Maximum atomic spin moments across a set of crystals that contain oxygen

None of the values in this table are measured. The maximum atomic spin moments of these 8 crystals that contain oxygen come from PBEsol calculations carried out in VASP 6.6.1. The structures used here had already been relaxed with another method, LDA. The mean atomic mass in the table is not a calculated result. It follows directly from the chemical formula.

<table>
<tr><th>crystal</th><th>structure</th><th>max. spin moment of an atom (μB)</th><th>mean atomic mass (u)</th></tr>
<tr><td>Mn2P2O7</td><td>C2/m</td><td>4.484</td><td>26</td></tr>
<tr><td>Mn2P2O7</td><td>P2_1/c</td><td>4.484</td><td>26</td></tr>
<tr><td>V2Mn2O7</td><td>C2/m</td><td>4.014</td><td>29</td></tr>
<tr><td>V2MnCdO7</td><td>C2</td><td>3.966</td><td>35</td></tr>
<tr><td>Ca2Cu3Cl2O4</td><td>I4/mmm</td><td>0.408</td><td>37</td></tr>
<tr><td>Sr6MgCdIr2O12</td><td>R32</td><td>0.583</td><td>56</td></tr>
<tr><td>Sr3CdIrO6</td><td>R-3c</td><td>0.562</td><td>60</td></tr>
<tr><td>Ta2VWO8</td><td>P2/m</td><td>1.524</td><td>60</td></tr>
</table>

Averaged over the 4 crystals that contain manganese, the maximum atomic spin moment is 4.237 μB, compared with 0.769 μB for the remaining ones. Compare mean atomic mass and maximum atomic spin moment and you find that the higher the mean atomic mass, the smaller the maximum atomic spin moment, in most but not all cases. The tendency does not hold everywhere. Take Ta2VWO8 and Ca2Cu3Cl2O4: Ta2VWO8 has the higher mean atomic mass, 60 u against 37 u, but its maximum atomic spin moment of 1.524 μB is larger than the 0.408 μB of Ca2Cu3Cl2O4. It is worth remembering that these calculations do not settle whether the crystals can be made. Several of them may exist only on paper.